**Calculated effective hole mass and band gap across crystals that contain lutetium**

We compute the effective hole mass and band gap of 15 crystals that contain lutetium with r2SCAN, using VASP, and collect the results in the table. We derive the mean atomic mass from the formula, not from the calculations.

| crystal | structure | hole mass (mₑ) | mean atomic mass (u) | band gap (eV) |
|---|---|---|---|---|
| Lu2SnTe | I-42d | 0.54 | 149 | 0.55 |
| LuAlGa2S6 | R3 | 0.95 | 53 | 1.58 |
| LuYO3 | C2/m | 0.96 | 62 | 4.74 |
| LuYSi2O7 | C2/c | 2.56 | 39 | 5.35 |
| LuAlGa2Se6 | R3 | 0.79 | 82 | 0.77 |
| Rb2LiLuCl6 | R-3m | 1.69 | 57 | 5.86 |
| LuYSi2O7 | C2/m | 2.63 | 39 | 5.34 |
| Lu2TaNbO8 | C2 | 1.80 | 63 | 4.07 |
| LuScO3 | R3m | 0.97 | 54 | 3.36 |
| LuAlGa2O6 | R3 | 2.04 | 44 | 3.89 |
| LuTaO4 | Immm | 0.99 | 70 | 3.49 |
| LaLuAl2O6 | Fm-3m | 0.80 | 46 | 3.79 |
| CsLuS2 | R-3m | 0.54 | 93 | 2.43 |
| Rb2LuTlCl6 | P4/mmm | 0.26 | 76 | 0.73 |
| CsLuCdS3 | Cmcm | 0.76 | 86 | 3.24 |

A larger effective hole mass tends to go with a larger band gap in this set. One exception involves LuAlGa2S6 and CsLuCdS3. The effective hole mass of LuAlGa2S6 is larger (0.95 mₑ against 0.76 mₑ), but its band gap is smaller (1.58 eV against 3.24 eV). Rb2LiLuCl6 shows the largest band gap in the table (5.86 eV), while Lu2SnTe shows the smallest (0.55 eV).